Effective electron masses of selected crystals that contain oxygen

The following table summarizes calculated effective electron masses for 10 crystals that contain oxygen. The calculations employed WC as implemented in SIESTA. The geometries used here were obtained from an earlier relaxation with PBEsol. The mean atomic mass listed in the table is derived from the composition rather than from the calculations. Whether all of these crystals can actually be made is not determined by calculations of this type, and some exist only in theory.

| crystal | mean atomic mass (u) | electron mass (mₑ) |
|---|---|---|
| Ga2O3 (R-3c) | 37 | 0.2 |
| AlInO3 (C2/m) | 38 | 0.3 |
| Si2GeSnO8 (P-1) | 31 | 0.3 |
| Sr3Hf2SnO9 (P-3m1) | 59 | 0.4 |
| SrSn2PbO6 (I-42m) | 63 | 0.4 |
| TaSbO5 (P1) | 55 | 0.5 |
| Sr2ZrHfO6 (Pmm2) | 54 | 0.6 |
| Ba2SrTi3O9 (Amm2) | 43 | 0.6 |
| Na4TiSnO6 (C2) | 30 | 0.7 |
| TaNb3O10 (P1) | 44 | 1.3 |

Of all entries, TaNb3O10 shows the largest effective electron mass, 1.3 mₑ, whereas the effective electron mass of Ga2O3, 0.2 mₑ, is the smallest. For the crystals listed, the effective electron mass shows no evident dependence on the mean atomic mass.